Crystals of space group Fm-3m: minimum direct gaps

CP2K 2026.2 calculations with PBE give the minimum direct gaps of the 8 crystals of space group Fm-3m listed here. The mean atomic mass is not a calculated result but follows from the formula.

| crystal | minimum direct gap (eV) | mean atomic mass (u) |
|---|---|---|
| Cs2TlSbBr6 | 1.227 | 107 |
| Sr2FeH6 | 1.358 | 26 |
| Cs2SeBr6 | 1.975 | 92 |
| Cs2KSbI6 | 2.334 | 119 |
| Cs2KScI6 | 2.336 | 111 |
| Cs2YAgBr6 | 3.474 | 94 |
| Sr2NbInO6 | 3.710 | 48 |
| Cs2NaLaCl6 | 5.162 | 64 |

Here the minimum direct gap does not follow the mean atomic mass in any evident way. The minimum direct gap ranges from 1.227 eV for Cs2TlSbBr6 to 5.162 eV for Cs2NaLaCl6.